For 11 crystals that contain cobalt, the volume per atom, maximum atomic spin moment and density given here were obtained from calculations with PBE, performed in VASP.

\begin{tabular}{lrrrr}
\hline
crystal & structure & volume per atom (Å³) & max. spin moment of an atom (μB) & density (g/cm³) \\
\hline
CsCoCl3 & P6\_3/mmc & 28.05 & 2.5 & 3.53 \\
Cd3CoSe2S2 & Amm2 & 25.74 & 2.3 & 4.99 \\
InCoAgSb & Pmn2\_1 & 20.31 & 0.5 & 8.24 \\
Al5CoAg2 & P-3m1 & 15.68 & 0.7 & 5.42 \\
TiAlCoAg & P4mm & 14.64 & 0.5 & 6.85 \\
Co2PdPt & Pmmm & 13.40 & 1.9 & 12.99 \\
Mg2Co2N & P4/mmm & 13.17 & 1.5 & 4.55 \\
TiMn2Co4Sb & P4/mmm & 13.04 & 3.5 & 8.20 \\
Co3Ni3Sn2 & Pmm2 & 13.01 & 1.3 & 9.42 \\
TaCo2 & P6\_3/mmc & 12.63 & 0.7 & 13.10 \\
Fe2CoCu & Cmmm & 11.57 & 2.6 & 8.40 \\
\hline
\end{tabular}

- The density and the volume per atom vary largely in opposite directions: a higher density usually coincides with a smaller volume per atom.
- A counterexample is provided by InCoAgSb and Mg2Co2N. With a density of 8.24 g/cm³, InCoAgSb exceeds the 4.55 g/cm³ of Mg2Co2N in this respect, yet its volume per atom is larger: 20.31 Å³, as opposed to 13.17 Å³ for Mg2Co2N.
- InCoAgSb occupies more volume per atom than Mg2Co2N and is nevertheless denser. The explanation lies in the mean atomic mass, which is 100.8 u for InCoAgSb and 36.1 u for Mg2Co2N, since density is the ratio of mean atomic mass to volume per atom.
- The crystals InCoAgSb and TiMn2Co4Sb are almost equal in density (8.24 g/cm³ and 8.20 g/cm³) but distinctly different in volume per atom (20.31 Å³ and 13.04 Å³).
- The largest volume per atom in the table belongs to CsCoCl3, with 28.05 Å³. The smallest volume per atom is that of Fe2CoCu, with 11.57 Å³.

PBE usually gives volumes slightly larger than measured, and hence densities slightly too low.